**Results for the electron affinity and minimum direct gap of films with (11-20) faces**

Using SIESTA and WC, we determined the electron affinity and minimum direct gap of 10 films with (11-20) faces. The table summarizes these results.

\begin{tabular}{lrrrr}
\hline
crystal & crystal structure & film & electron affinity (eV) & minimum direct gap (eV) \\
\hline
CdZnS2(11-20) & R3m & 8.0 Å & 3.813 & 2.204 \\
In2PN(11-20) & P3m1 & 3.9 Å & 3.673 & 1.898 \\
InBP2(11-20) & R3m & 3.7 Å & 4.167 & 1.277 \\
Si7C(11-20) & P3m1 & 9.1 Å & 4.394 & 0.648 \\
Mg2Zn2SeS3(11-20) & P3m1 & 7.9 Å & 3.257 & 2.863 \\
LuScBiSb(11-20) & R3m & 4.3 Å & 3.824 & 0.756 \\
In2SbAs(11-20) & R3m & 6.7 Å & 4.389 & 0.578 \\
SrCuSb(11-20) & P6\_3/mmc & 8.9 Å & 2.538 & 0.961 \\
LaOF(11-20) & R-3m & 4.0 Å & 0.610 & 4.265 \\
K4NaCl5(11-20) & R-3m & 8.8 Å & 0.818 & 4.763 \\
\hline
\end{tabular}

The calculations placed Si7C(11-20) at the top of the range in electron affinity, with 4.394 eV, and LaOF(11-20) at the bottom, with 0.610 eV. The data showed a general tendency for the electron affinity to be smaller where the minimum direct gap was larger. Against this tendency, the minimum direct gap of CdZnS2(11-20) (2.204 eV) exceeded that of SrCuSb(11-20) (0.961 eV), while the electron affinity of CdZnS2(11-20), at 3.813 eV, was larger than that of SrCuSb(11-20), at 2.538 eV. A mean electron affinity of 4.076 eV was found for the 3 crystals that contain indium, and one of 2.751 eV for the rest.